Screening of films with (111) faces by mean nearest-neighbour distance and work function

Using GPAW 26.7.0 with PBE, we computed the mean nearest-neighbour distance and work function for a set of 12 films with (111) faces, listed in the table that follows.

```
crystal       crystal structure                     film  mean nearest-neighbour distance (Å)  work function (eV)
LiZn(111)                 Fd-3m                   17.8 Å                               2.6213               2.794
Nb(111)                     bcc                   10.5 Å                               2.7349               3.817
Fe(111)                     bcc                    7.3 Å                               2.3962               3.884
CeY2Sn9(111)                  –    8 Å, Y at the surface                               3.2532               3.950
Ag(111)                     fcc                   19.2 Å                               2.9163               4.392
Ti(111)                     fcc                    9.5 Å                               2.7693               4.510
Be2B(111)          antifluorite                   10.6 Å                               1.9520               4.516
Fe3Pd(111)           Cu3Au type                    4.3 Å                               2.4782               4.625
NiAs2(111)                    –  10 Å, As at the surface                               2.5113               4.758
Cu3Au(111)           Cu3Au type                    8.7 Å                               2.6252               4.824
CoSi2(111)                    –  12 Å, Si at the surface                               2.3070               4.995
AuPd2(111)                    –   7 Å, Pd at the surface                               2.8528               5.222
```

Across this set, knowing the mean nearest-neighbour distance of a crystal says little about its work function. CeY2Sn9(111) stands out with the largest mean nearest-neighbour distance in the table (3.2532 Å), and Be2B(111) has the smallest mean nearest-neighbour distance (1.9520 Å).